We ran PBE0 calculations in the unnamed code for 7 crystals that contain copper, and the table gives their density and band gap.

```
crystal      structure  density (g/cm³)  band gap (eV)
AlCuSe2          I-42d              4.7          2.954
Al2CuAgTe4       I-42m              5.3          2.135
AlGaCuAgTe4        I-4              5.6          1.596
CuBSe2           I-42d              5.7          3.074
Cu2HgGeS4        I-42m              5.4          1.861
InCuSe2          I-42d              5.6          1.472
GaCuSe2          I-42d              5.5          2.019
```

CuBSe2 tops the table in density with 5.7 g/cm³, while AlCuSe2 comes last with 4.7 g/cm³. For these crystals, the density and the band gap show no evident connection. Averaged over the 3 crystals that contain aluminium, the density is 5.2 g/cm³, against 5.5 g/cm³ for the rest.

These results do not show that each crystal can be made. Some of them exist only on paper.